## Overview of surface energy and mean nearest-neighbour distance for films that contain silicon

Below are 10 films that contain silicon with their surface energy and mean nearest-neighbour distance. All values were calculated with PET-OMAD-S in UPET.

```
crystal         crystal structure    film  surface energy (J/m²)  mean nearest-neighbour distance (Å)
SiO2(001)                P4_32_12   5.3 Å                  2.031                               1.5732
TaSi2(0001)                P6_422   4.4 Å                  2.217                               2.5348
SnGeSiC(11-20)               P3m1   7.5 Å                  1.002                               2.0475
SiGe6C(11-20)                P3m1   3.8 Å                  0.746                               2.1927
ZrPtSi(001)                  Pnma  15.1 Å                  2.365                               2.5504
HfNiSi4(11-20)               R-3m   3.7 Å                  1.625                               2.3195
TiSi2(001)                   Fddd  10.6 Å                  2.052                               2.4926
ZnSiSb2(11-20)                R3m   6.4 Å                  0.426                               2.5565
SiC(11-20)                   R-3m   7.7 Å                  2.561                               1.6778
WSiC2(11-20)                 P3m1   4.6 Å                  2.120                               1.8698
```

Of all the crystals here, SiC(11-20) has the highest surface energy (2.561 J/m²) and ZnSiSb2(11-20) the lowest (0.426 J/m²). As far as this table goes, knowing the mean nearest-neighbour distance of a crystal tells you little about its surface energy. Although ZrPtSi(001) and ZnSiSb2(11-20) share nearly the same mean nearest-neighbour distance, 2.5504 Å against 2.5565 Å, the surface energy of ZrPtSi(001) is 2.365 J/m² and that of ZnSiSb2(11-20) is 0.426 J/m², a clear difference.